Here are density, density of states near the Fermi level, formation energy and lattice parameter a for 7 crystals of space group P2/m that contain gold. None of these are measured. They were calculated with PBE in Quantum ESPRESSO 7.5.

```
crystal    density (g/cm³)  DOS within 0.2 eV of the Fermi level (states/eV per atom)  formation energy (eV/atom)   a (Å)
Al2CuAu                8.4                                                      0.319                       -0.20  4.4846
LaAlAu3Si             10.9                                                      0.375                       -0.55  5.3798
LaAlAu3Ge             11.1                                                      0.400                       -0.56  5.4949
CuAuSnBi              10.7                                                      0.406                       -0.04  5.3519
LaAlGaAu3             11.2                                                      0.449                       -0.62  5.4741
LaAlInAu3             11.2                                                      0.458                       -0.58  5.5487
Au2PdPt               17.4                                                      0.644                       -0.02  4.9584
```

Crystals with a higher formation energy mostly have a smaller lattice parameter a. Compare LaAlAu3Ge with LaAlGaAu3. LaAlAu3Ge has the higher formation energy: -0.56 eV/atom against -0.62 eV/atom. Its lattice parameter a is larger, though: 5.4949 Å against 5.4741 Å.

The volumes here come from PBE. They are usually slightly too large, so the densities are slightly too low. Not all of these crystals need to exist in practice. Calculations like these do not settle that, and some are only on paper.